### Point defects in crystals that contain carbon: computed density of states near the Fermi level, change in volume per atom and distance to the site's neighbours

In the following table, 13 point defects in crystals that contain carbon are compared by their density of states near the Fermi level, change in volume per atom and distance to the site's neighbours, each value calculated with PBEsol in VASP 6.6.1.

```
crystal    crystal structure                      defect  DOS within 0.4 eV of the Fermi level (states/eV per atom)  change in volume (%)  mean distance to neighbours (Å)
Si2Ge3C                 P3m1  Sb-doped, cell of 24 atoms                                                      0.159                  3.18                            2.563
ZrTiCN                   R3m  Sn-doped, cell of 28 atoms                                                      0.307                  0.34                            2.271
ZrTa3C4                Pm-3m  Si-doped, cell of 32 atoms                                                      0.319                  3.05                            2.415
Ta3AlC2             P6_3/mmc                     5.56% W                                                      0.225                 -0.30                            2.190
TiTaAlC                P-3m1                      25% Nb                                                      0.327                  0.32                            2.175
TiNbAlC                P-3m1                       25% N                                                      0.359                 -1.07                            2.162
Hf4CN3                  C2/m                    12.5% Zr                                                      0.266                  0.55                            2.288
Cr2AlC              P6_3/mmc                    12.5% In                                                      0.863                  1.63                            2.768
Ta4NbC5                 R-3m                       20% B                                                      0.318                  1.67                            2.263
Zr3MoC4                 R-3m                     6.25% B                                                      0.269                  0.53                            2.307
Ti2Ta3C5                C2/m                    16.7% Nb                                                      0.300                  0.02                            2.212
Ti6AlGaC2             P4/mmm                    8.33% Mg                                                      0.647                  0.72                            2.071
TiTa5C6                 Cmmm                    16.7% Ge                                                      0.327                 25.69                            2.786
```

The change in volume per atom spans from -1.07 % for TiNbAlC with 25% N up to 25.69 % for TiTa5C6 with 16.7% Ge. A tendency can be seen for the distance to the site's neighbours to be larger in crystals whose change in volume per atom is larger.

An exception to the tendency is found in Ti6AlGaC2 with 8.33% Mg and Ti2Ta3C5 with 16.7% Nb, where the change in volume per atom is larger for Ti6AlGaC2 with 8.33% Mg (0.72 % versus 0.02 %) while the distance to the site's neighbours of Ti6AlGaC2 with 8.33% Mg is smaller (2.071 Å versus 2.212 Å). Likewise, Ta4NbC5 with 20% B has a larger change in volume per atom than Zr3MoC4 with 6.25% B (1.67 % versus 0.53 %), while its distance to the site's neighbours is smaller, with 2.263 Å for Ta4NbC5 with 20% B against 2.307 Å for Zr3MoC4 with 6.25% B.